The table below gives the change in volume per atom and substitution energy of 17 mercury-doped crystals, calculated with PET-OMAD-S in UPET.

\begin{tabular}{lrrrr}
\hline
crystal & crystal structure & defect & change in volume (\%) & substitution energy (eV) \\
\hline
GaInSb2 & Cm & Hg-doped, cell of 24 atoms & -0.5 & 0.6 \\
In & fcc & Hg-doped, cell of 27 atoms & -0.4 & 0.0 \\
InP & zinc blende & Hg-doped, cell of 32 atoms & -0.3 & 1.1 \\
In2Au & antifluorite & Hg-doped, cell of 24 atoms & -0.1 & 0.3 \\
In2Pt & antifluorite & Hg-doped, cell of 24 atoms & 0.0 & 0.7 \\
InNi & P6/mmm & Hg-doped, cell of 36 atoms & 0.0 & 0.6 \\
Mg2AgPd & Cmmm & Hg-doped, +1.2\% biaxial strain in the (110) plane, cell of 32 atoms & 0.4 & -0.2 \\
GaAlAs2 & P3m1 & Hg-doped, −0.8\% biaxial strain in the (0001) plane, cell of 36 atoms & 0.7 & 1.6 \\
ZrAl3 & I4/mmm & Hg-doped, cell of 36 atoms & 0.7 & 0.6 \\
GaCu6Sn & P-6m2 & Hg-doped, cell of 48 atoms & 0.9 & 0.5 \\
AlCuTe2 & I-42d & Hg-doped, cell of 32 atoms & 1.0 & 0.8 \\
Ag3AsSe4 & I-42m & Hg-doped, cell of 32 atoms & 1.1 & -0.2 \\
ZnTe & wurtzite & Hg-doped, cell of 36 atoms & 1.2 & 0.6 \\
LiAg2AsO4 & I-42m & Hg-doped, cell of 32 atoms & 2.0 & 0.2 \\
GaCuSn2O6 & R3 & Hg-doped, cell of 40 atoms & 2.2 & 3.4 \\
InCuSe2 & I-42d & Hg-doped, cell of 32 atoms & 2.7 & 0.5 \\
LiZnN & half-Heusler & Hg-doped, cell of 48 atoms & 4.1 & 4.8 \\
\hline
\end{tabular}

The substitution energy and the change in volume per atom do not appear to be related in any consistent way here. Splitting the table, the 7 entries that contain indium average 0.2 % in change in volume per atom, compared with 1.4 % for the others. At 4.1 %, the change in volume per atom of Hg-doped LiZnN exceeds that of every other entry, and at -0.5 %, the change in volume per atom of Hg-doped GaInSb2 is below all the rest. Defect energies are given for neutral defects, with atoms exchanged with the pure elements.